Calculated substitution energy and distance to the site's neighbours of point defects in crystals that contain tellurium

For 10 point defects in crystals that contain tellurium, the substitution energy and distance to the site's neighbours were calculated with PET-MAD-S 1.6 using UPET, and the results are gathered in the following table.

```
crystal,crystal structure,defect,substitution energy (eV),mean distance to neighbours (Å)
Zn5Te3Se2,R3m,"Ga-doped, cell of 30 atoms",0.6,2.633
Ta5Te2,–,"Sb-doped, sheet, cell of 28 atoms",0.4,3.128
ZrTe,WC type,"Cl-doped, cell of 36 atoms",0.6,2.863
GaBiTeO6,P312,"Al-doped, cell of 54 atoms",-3.1,1.917
SnPb2TeS2,P3m1,"F-doped, cell of 24 atoms",-1.7,3.016
HgTe,zinc blende,"Cl-doped, cell of 32 atoms",-0.6,3.049
HfSiTe,–,"I-doped, sheet, cell of 24 atoms",0.1,3.010
Ga7Te10,R32,"I-doped, cell of 34 atoms",0.1,2.896
CuBiTeO,P4/nmm,"Sb-doped, cell of 32 atoms",0.8,2.615
In2TeC,R3m,"Cl-doped, cell of 28 atoms",-1.0,2.911
```

The largest distance to the site's neighbours in the table is found for Sb-doped Ta5Te2, namely 3.128 Å, and the smallest for Al-doped GaBiTeO6, namely 1.917 Å. The substitution energy offers little guidance as to the distance to the site's neighbours here, since the two show no clear connection across the table.

All defects are treated as neutral, with their energies given for the exchange of atoms with the pure elements.